This entry collects the formation energy, density and mean nearest-neighbour distance of 16 crystals of three elements. The values are results of SevenNet-l3i5 calculations performed with SevenNet. It should be understood that the mean atomic mass follows from the formula and is not a calculated result.

| crystal | formation energy (eV/atom) | density (g/cm³) | mean atomic mass (u) | mean nearest-neighbour distance (Å) |
|---|---|---|---|---|
| Ta3WC4 (C2/c) | -0.4235 | 14.5 | 96.8 | 2.205 |
| Zr6NiSn2 (P-62m) | -0.4584 | 7.2 | 93.7 | 2.837 |
| Ge2TeSe (R-3m) | -0.1411 | 5.8 | 88.0 | 2.907 |
| GaAgSe2 (I-42d) | -0.4538 | 5.4 | 83.9 | 2.516 |
| Tl3RuF6 (Fm-3m) | -1.7413 | 6.8 | 82.8 | 2.347 |
| Cd2PbO4 (I4/mmm) | -0.6259 | 7.6 | 70.9 | 2.109 |
| Eu4Cl5F3 (P-43m) | -2.8344 | 4.8 | 70.2 | 2.838 |
| MnCoNi6 (Amm2) | -0.0370 | 8.9 | 58.3 | 2.469 |
| CsTiCl3 (cubic perovskite) | -1.6232 | 3.6 | 57.4 | 2.753 |
| BaSnF4 (R-3m) | -3.0721 | 4.9 | 55.3 | 2.565 |
| TiTaO4 (I4_1md) | -2.8621 | 7.0 | 48.8 | 2.003 |
| HfTiO4 (P2/c) | -3.2867 | 6.2 | 48.4 | 1.965 |
| CoNi3Si8 (P4/mmm) | -0.4023 | 4.8 | 38.3 | 2.327 |
| ZnGeO3 (R3c) | -1.4753 | 6.2 | 37.2 | 1.920 |
| NbV2B6 (R-3m) | -0.6978 | 5.7 | 28.8 | 1.948 |
| Si3GeO8 (P3) | -2.4876 | 2.4 | 23.7 | 1.631 |

Taken as a whole, the table shows a larger mean nearest-neighbour distance for crystals whose mean atomic mass is higher. Compare Ta3WC4 and Eu4Cl5F3: the mean atomic mass is higher for Ta3WC4 (96.8 u against 70.2 u), whereas the mean nearest-neighbour distance of Ta3WC4 is smaller (2.205 Å against 2.838 Å). This does not follow the tendency. The mean nearest-neighbour distance of Cd2PbO4 is 2.109 Å, that of Eu4Cl5F3 is 2.838 Å, even though the two crystals hardly differ in mean atomic mass (70.9 u and 70.2 u). The mean nearest-neighbour distance ranges from 1.631 Å for Si3GeO8 to 2.907 Å for Ge2TeSe.